Using SevenNet at the SevenNet-l3i5 level, I obtained the transverse speed of sound and longitudinal speed of sound of 12 crystals that contain nickel, as listed below. I obtained the mean atomic mass from the formula of each crystal, not from the calculations.

| crystal | mean atomic mass (u) | transverse speed of sound (km/s) | longitudinal speed of sound (km/s) |
|---|---|---|---|
| Ni3AuSn2 (P6/mmm) | 102 | 1.932 | 4.1 |
| Co2NiPt (Amm2) | 93 | 2.152 | 4.9 |
| Hf6CoNi3Si6 (Cm) | 92 | 2.550 | 5.1 |
| In2Ni (I4/mcm) | 96 | 1.632 | 3.6 |
| FeCoNiSi6 (Imm2) | 38 | 2.499 | 6.7 |
| Fe3Ni7PdPt (Pmmm) | 73 | 2.821 | 5.6 |
| Ni2PtSi4Ge (P2/m) | 62 | 2.416 | 5.3 |
| CoNi2Pd (P2/m) | 71 | 2.806 | 5.7 |
| NiRu5Si3Ge3 (Imm2) | 72 | 1.598 | 5.5 |
| NiCuPd2Sn4 (C2/m) | 101 | 1.359 | 3.6 |
| MnNiP2 (P-3m1) | 44 | 2.708 | 6.1 |
| Ti2Al9NiPt3 (R3) | 66 | 2.162 | 4.7 |

Crystals with a higher transverse speed of sound mostly have a higher longitudinal speed of sound as well. The tendency does not hold for Ti2Al9NiPt3 and NiRu5Si3Ge3: although the transverse speed of sound of Ti2Al9NiPt3 (2.162 km/s) is higher than that of NiRu5Si3Ge3 (1.598 km/s), the longitudinal speed of sound of Ti2Al9NiPt3 (4.7 km/s) is lower than that of NiRu5Si3Ge3 (5.5 km/s).